**Table of crystals that contain tin with band gaps**

We calculated the band gaps of 13 crystals that contain tin. The method was rVV10. The calculations ran in Quantum ESPRESSO 7.5. These calculations start from structures relaxed with rev-vdW-DF2. The mean atomic mass comes from the formula alone. No calculation was needed for it.

```
crystal            band gap (eV)  mean atomic mass (u)
MgSnO2 (Aem2)              1.152                  43.8
SnCl3 (P-31m)              0.000                  56.3
Ge3SnS4 (Pm)               0.970                  58.1
ZnSnSeS (R3m)              0.812                  73.8
SnS (Pnma)                 0.804                  75.4
TiSnSe4 (P2/m)             0.000                  80.4
Sn2SeS (P2_1/c)            0.750                  87.1
Sn2SeS (Pmc2_1)            0.600                  87.1
MoSnSe4 (P2/m)             0.000                  88.4
SnSe (Pnma)                0.541                  98.8
GeSnTeSe (Pmc2_1)          0.457                  99.5
SnPbBr4 (P2/m)             1.787                 107.6
SnPbI4 (R-3m)              1.781                 138.9
```

In this table the mean atomic mass and the band gap show no clear relation. The mean band gap is 0.451 eV for the 7 crystals that contain selenium. It is 1.082 eV for the others. A similar mean atomic mass does not mean a similar band gap. Sn2SeS (P2_1/c) and MoSnSe4 show this. Their mean atomic masses are 87.1 u and 88.4 u, their band gaps 0.750 eV and 0.000 eV.